## Summary of density of states near the Fermi level, density and volume per atom for crystals of space group Amm2 that contain germanium

Using VASP 6.6.1 with r2SCAN, we calculated the density of states near the Fermi level, density and volume per atom of 7 crystals of space group Amm2 that contain germanium. The table summarizes the values. Unlike the other columns, the mean atomic mass comes from the formula alone, not from the calculations.

| crystal | DOS within 0.2 eV of the Fermi level (states/eV per atom) | density (g/cm³) | mean atomic mass (u) | volume per atom (Å³) |
|---|---|---|---|---|
| CdAu2GeTe4 | 0.391 | 7.1 | 136 | 31.77 |
| CdAu2GeSe4 | 0.386 | 7.0 | 112 | 26.39 |
| CdAu2GeS4 | 0.164 | 6.4 | 88 | 23.05 |
| Ti2NiPd3Ge3 | 0.859 | 8.4 | 77 | 15.14 |
| PdPt5SiGe2 | 0.213 | 15.4 | 139 | 15.08 |
| Pd5RuGe3 | 0.491 | 10.4 | 95 | 15.06 |
| NbWSi2Ge2 | 0.252 | 8.9 | 80 | 14.79 |

At the upper end of the volume per atom values is CdAu2GeTe4, with 31.77 Å³. At the lower end is NbWSi2Ge2, with 14.79 Å³. The density and the volume per atom mostly move in opposite directions. A crystal with a higher density usually has a smaller volume per atom. Comparing CdAu2GeTe4 with CdAu2GeS4 shows an exception. The density of CdAu2GeTe4 is higher (7.1 g/cm³ against 6.4 g/cm³), while its volume per atom is larger (31.77 Å³ against 23.05 Å³). CdAu2GeTe4 is denser than CdAu2GeS4 even though it has the larger volume per atom. The reason is that its atoms are heavier on average, with a mean atomic mass of 136 u against 88 u. Since density is mean atomic mass divided by volume per atom, the heavier atoms more than make up for the extra volume. The 3 crystals that contain cadmium have a mean volume per atom of 27.07 Å³. For the others, the mean is 15.02 Å³. For CdAu2GeS4 23.05 Å³, CdAu2GeSe4 26.39 Å³, CdAu2GeTe4 31.77 Å³, where a single element moves down its group, the volume per atom goes up at each step.